# Results for point defects in crystals that contain copper: maximum gap near the Fermi level, substitution energy, distance to the site's neighbours and change in volume per atom

We calculated the maximum gap near the Fermi level, substitution energy, distance to the site's neighbours and change in volume per atom of 11 point defects in crystals that contain copper with r2SCAN, using VASP. The values are collected below.

| crystal | crystal structure | defect | max. gap near the Fermi level (eV) | substitution energy (eV) | mean distance to neighbours (Å) | change in volume (%) |
|---|---|---|---|---|---|---|
| AlCuO2 | R-3m | Li-doped, cell of 28 atoms | 2.42 | −1.93 | 1.8522 | −0.023 |
| InCu7O4 | C2/m | F-doped, cell of 24 atoms | 0.26 | 0.13 | 2.0668 | −1.595 |
| BaCu2O2 | I4_1/amd | K-doped, cell of 30 atoms | 2.05 | 2.79 | 2.9134 | 0.117 |
| CuCSN | P6_3mc | O-doped, cell of 32 atoms | 1.46 | 0.55 | 1.2110 | −0.251 |
| Cu2O | Pn-3m | Zn-doped, cell of 24 atoms | 0.46 | 0.38 | 1.9597 | 1.260 |
| GaCuSe2 | I-42d | Si-doped, cell of 32 atoms | 0.40 | 2.14 | 2.4515 | 0.500 |
| ZnCu2GeS4 | I-4 | Si-doped, cell of 32 atoms | 1.19 | −0.90 | 2.1551 | −0.797 |
| InCuSe2 | I-42d | Y-doped, cell of 32 atoms | 0.22 | −2.54 | 2.7265 | 1.039 |
| LaCuSO | P4/nmm | Se-doped, cell of 32 atoms | 1.95 | 0.21 | 2.5368 | 1.012 |
| CuBS2 | I-42d | Ge-doped, cell of 32 atoms | 1.01 | 2.06 | 2.3511 | 4.918 |
| TaCuS3 | Pnma | Nb-doped, cell of 40 atoms | 0.57 | 0.08 | 2.5714 | −0.059 |

The highest substitution energy in the table belongs to K-doped BaCu2O2 (2.79 eV), the lowest to Y-doped InCuSe2 (−2.54 eV). The change in volume per atom varies without a clear pattern when the crystals are ordered by substitution energy.

The pure elements serve as the reservoir for added or removed atoms, and all defects are neutral.